Mean nearest-neighbour distance, formation energy and minimum optical phonon frequency results for crystals that contain phosphorus

For 7 crystals that contain phosphorus, the mean nearest-neighbour distance, formation energy and minimum optical phonon frequency were calculated at the PET-MAD-S 1.6 level in UPET. The results are tabulated below.

| crystal | structure | mean nearest-neighbour distance (Å) | formation energy (eV/atom) | min. optical phonon at Γ (cm⁻¹) |
|---|---|---|---|---|
| Cs4SnPBr3 | P-6m2 | 3.366 | -1.32 | -69.2 |
| ZnHgP | half-Heusler | 2.707 | 0.31 | 71.4 |
| YPb2PS6 | Fm-3m | 2.497 | -0.57 | -167.2 |
| Ga2In3P5 | Imm2 | 2.430 | -0.41 | 60.9 |
| LiPSe2 | Cm | 2.352 | -0.55 | -72.6 |
| Al2B3As2P3 | Imm2 | 2.108 | -0.23 | 92.8 |
| GaBP2 | Ima2 | 2.083 | -0.26 | 97.9 |

In most cases, the crystals with the higher minimum optical phonon frequency also showed the higher formation energy. The trend did not hold for GaBP2 compared with ZnHgP. Although GaBP2 had the higher minimum optical phonon frequency (97.9 cm⁻¹ versus 71.4 cm⁻¹), its formation energy (-0.26 eV/atom) was lower than that of ZnHgP (0.31 eV/atom). Imaginary phonon frequencies were entered in the table as negative values. Each of these meant that the structure was not stable in the form that was computed.